Calculated band gaps of crystals that contain aluminium

Calculations with HSE03 in the unnamed code were made for 14 crystals that contain aluminium, and the band gaps obtained from them are listed below. The calculations started from structures that had already been relaxed with PBEsol. No calculation was needed for the mean atomic mass, which was obtained from the formula of each crystal.

| crystal | structure | band gap (eV) | mean atomic mass (u) |
|---|---|---|---|
| Sc2AlIn2N5 | R3m | 2.78 | 42 |
| AlGa3In2As6 | C2 | 0.99 | 76 |
| AlIn2As3 | Imm2 | 0.99 | 80 |
| AlGaInAs3 | C222_1 | 1.26 | 73 |
| AlGaSb4As6 | P3m1 | 0.00 | 86 |
| ScAl3N4 | P3m1 | 4.13 | 23 |
| AlCuC2O6 | R-3 | 3.15 | 21 |
| AlFeO3 | R32 | 3.62 | 26 |
| AlGa5As3N3 | Pm | 0.00 | 54 |
| AlGa2As3 | P3m1 | 1.53 | 65 |
| Sc4Al2GaInN8 | P2/m | 1.82 | 33 |
| AlGaIn4As6 | P3m1 | 0.41 | 84 |
| Sc2AlInN4 | R-3m | 2.37 | 36 |
| Al4GaIn7N12 | P3m1 | 1.36 | 48 |

Splitting the table into the 7 crystals that contain arsenic and the rest gave mean values of the band gap of 0.74 eV and 2.75 eV, respectively. Where the mean atomic mass was higher, the band gap was mostly smaller. An exception was found in AlGa3In2As6 and AlGa5As3N3. Although the mean atomic mass was higher for AlGa3In2As6 (76 u) than for AlGa5As3N3 (54 u), the band gap of AlGa3In2As6 was larger: 0.99 eV against 0.00 eV. Sc2AlIn2N5 and Sc4Al2GaInN8 also ran against the tendency. Sc2AlIn2N5 had the higher mean atomic mass, 42 u against 33 u, but its band gap was larger, 2.78 eV compared with 1.82 eV.